I ran LAK calculations in VASP 6.6.1 on 6 crystals of space group P3m1, and the table below collects their minimum direct gap, effective electron mass and effective hole mass. Before these calculations, all structures were relaxed with rev-vdW-DF2. Unlike the other columns, the mean atomic mass follows from the formula alone.

| crystal | minimum direct gap (eV) | electron mass (mₑ) | hole mass (mₑ) | mean atomic mass (u) |
|---|---|---|---|---|
| B2CS | 4.46 | 1.2 | 0.514 | 16 |
| B2SeC | 3.96 | 1.0 | 0.344 | 28 |
| GeSn2Se3S3 | 0.95 | 0.4 | 0.539 | 71 |
| Zr3Hf2Se3S7 | 1.44 | 0.7 | 0.380 | 73 |
| HfSn2Se3S3 | 1.69 | 0.5 | 0.319 | 83 |
| GeBi2Sb2Te7 | 0.32 | 0.1 | 0.047 | 136 |

Crystals with a larger effective electron mass mostly have a larger minimum direct gap as well, though not in every case. Zr3Hf2Se3S7 and HfSn2Se3S3 do not fit the tendency. With 0.7 mₑ against 0.5 mₑ, Zr3Hf2Se3S7 has the larger effective electron mass, while its minimum direct gap of 1.44 eV is smaller than the 1.69 eV of HfSn2Se3S3. For effective electron mass, the range runs from 0.1 mₑ for GeBi2Sb2Te7 up to 1.2 mₑ for B2CS.